Crystals of space group Pmma that contain cobalt compared by formation energy and lattice parameter c

Using r2SCAN in VASP 6.6.1, formation energy and lattice parameter c were calculated for 6 crystals of space group Pmma that contain cobalt, and the table gives the results. Only the formula is needed for the mean atomic mass, so this column is not a calculated result.

| crystal | formation energy (eV/atom) | mean atomic mass (u) | c (Å) |
|---|---|---|---|
| YInCo2 | -0.32 | 80.4 | 7.276 |
| TaNbCo4 | -0.03 | 84.9 | 6.667 |
| CoW | 0.21 | 121.4 | 4.556 |
| LuInCo2 | -0.30 | 101.9 | 7.137 |
| CoMo | 0.17 | 77.4 | 4.570 |
| Ti2CoPd | -0.40 | 65.3 | 4.674 |

Crystals with a higher formation energy mostly have a smaller lattice parameter c, though not without exceptions. LuInCo2 runs against this: its formation energy is higher than that of Ti2CoPd (-0.30 eV/atom against -0.40 eV/atom), yet its lattice parameter c, 7.137 Å, is larger than the 4.674 Å of Ti2CoPd. At the top of the range, YInCo2 reaches a lattice parameter c of 7.276 Å. At the bottom stands CoW with 4.556 Å.